# Point defects in crystals that contain ruthenium: calculated density of states near the Fermi level and maximum atomic spin moment

The table below lists the density of states near the Fermi level and maximum atomic spin moment of 15 point defects in crystals that contain ruthenium, which I calculated with PBE in the unnamed code.

```
crystal    crystal structure                                                              defect  DOS within 0.4 eV of the Fermi level (states/eV per atom)  max. spin moment of an atom (μB)
Co2Ni2Ru                R-3m                                                              25% Mn                                                      1.333                              1.78
TaNbCoRu5               Immm                                          Mn-doped, cell of 32 atoms                                                      1.121                              1.63
CoIrRu2                 P3m1                                                            16.7% Au                                                      1.112                              1.79
Pd3Ru3Re2               C2/m                                          Fe-doped, cell of 32 atoms                                                      1.085                              2.52
NiRu3                  P-6m2  Fe-doped, +1% biaxial strain in the (0001) plane, cell of 36 atoms                                                      1.059                              2.62
Au4Ru                   R-3m                  14.3% Pt, +1.5% biaxial strain in the (0001) plane                                                      0.643                              0.93
VIr2RuO8                Cmm2                           O vacancy (site 3 of 4), cell of 23 atoms                                                      0.591                              0.63
TiIr2RuO8               Pmmm                          Ir vacancy (site 1 of 2), cell of 23 atoms                                                      0.553                              0.20
BaSrRu2O6               Amm2                                           N-doped, cell of 30 atoms                                                      0.524                              0.33
FeRuBi2O6                 R3                                   Li interstitial, cell of 31 atoms                                                      0.506                              3.36
Al4CuRu               P4/nmm                                          Mn-doped, cell of 24 atoms                                                      0.501                              2.40
Co3RuSi4                  R3                                                            12.5% Bi                                                      0.489                              0.46
ZrRu               CsCl type                                          Mn-doped, cell of 32 atoms                                                      0.356                              3.90
TaAlRu2               P4/mmm                                          Mo-doped, cell of 32 atoms                                                      0.338                              0.44
Sr2HfRuO6               C2/m                                          La-doped, cell of 40 atoms                                                      0.323                              0.98
```

I could not see any clear link between the density of states near the Fermi level and the maximum atomic spin moment in these results. I split the table into the 4 crystals that contain cobalt and the remainder. The mean density of states near the Fermi level was 1.014 states/eV per atom for the first group and 0.589 states/eV per atom for the second. In terms of density of states near the Fermi level, Co2Ni2Ru with 25% Mn was at the top with 1.333 states/eV per atom and La-doped Sr2HfRuO6 at the bottom with 0.323 states/eV per atom.